Calculated band gaps across crystals that contain tin

Below are calculated band gaps for 6 crystals that contain tin. The calculations used LDA and ran in the unnamed code. The atom positions and cell shapes come from an earlier relaxation with r2SCAN. The mean atomic mass is simply worked out from the chemical formula, not from the calculations.

```json
[
  {"crystal": "ZrSn2Pb3O9", "structure": "Cmmm", "band gap (eV)": 2.551, "mean atomic mass (u)": 72.9},
  {"crystal": "TaSn2BiO6", "structure": "Amm2", "band gap (eV)": 2.284, "mean atomic mass (u)": 72.3},
  {"crystal": "ZnSnPbSe4", "structure": "I-4", "band gap (eV)": 0.557, "mean atomic mass (u)": 101.0},
  {"crystal": "Ba2RuSnO6", "structure": "P4/mmm", "band gap (eV)": 0.000, "mean atomic mass (u)": 59.0},
  {"crystal": "Cu5AgSn2", "structure": "Pmm2", "band gap (eV)": 0.000, "mean atomic mass (u)": 82.9},
  {"crystal": "SiSn", "structure": "Cm", "band gap (eV)": 0.000, "mean atomic mass (u)": 73.4}
]
```

In this set, the band gap does not track the mean atomic mass. The two seem unrelated. By mean atomic mass, TaSn2BiO6 and SiSn are almost twins, at 72.3 u and 73.4 u. By band gap they are not. It is 2.284 eV for TaSn2BiO6 and 0.000 eV for SiSn. 3 crystals in the table contain oxygen. Their mean band gap is 1.612 eV. For the rest, it is 0.186 eV.